Calculations were carried out with MACE at the MACE-MPA-0 level for 11 crystals of space group P31m. The density, mean nearest-neighbour distance and shear modulus obtained are listed below.

```
crystal        density (g/cm³)  mean nearest-neighbour distance (Å)  shear modulus (GPa)
Mg3Si2GeP6               2.422                               2.3070                15.76
B6P5N                    2.899                               1.8428                96.45
Mg3Si2GeN6               3.430                               1.8135                44.90
Al6Sb3As2P               3.788                               2.4860                30.40
MgZn3Cd2S6               3.900                               2.4021                22.69
Zn3Be3Te2Se3S            4.735                               2.3291                30.43
Mg3Hg3SeS5               4.911                               2.5233                14.86
Mg2Zn9SnO12              5.094                               2.0121                24.56
AlGa3In2Sb6              5.209                               2.7067                22.97
AlIn5N6                  6.298                               2.0657                58.66
Hf3WMo2C3N3             12.100                               2.1969                92.08
```

Among the crystals listed, the shear modulus is highest for B6P5N, at 96.45 GPa, and lowest for Mg3Hg3SeS5, at 14.86 GPa. A tendency is observed for the mean nearest-neighbour distance to be smaller where the shear modulus is higher. Not every pair fits. For Al6Sb3As2P the shear modulus is 30.40 GPa and the mean nearest-neighbour distance is 2.4860 Å. For Mg3Si2GeP6 they are 15.76 GPa and 2.3070 Å. The mean nearest-neighbour distance of Al6Sb3As2P is larger, although its shear modulus is higher. When the crystals are divided according to whether they contain nitrogen, mean shear moduli of 73.02 GPa (for the 4 that do) and 23.10 GPa (for the others) are found. The possibility of making all of these crystals is not shown by these calculations, and some of the crystals exist only on paper.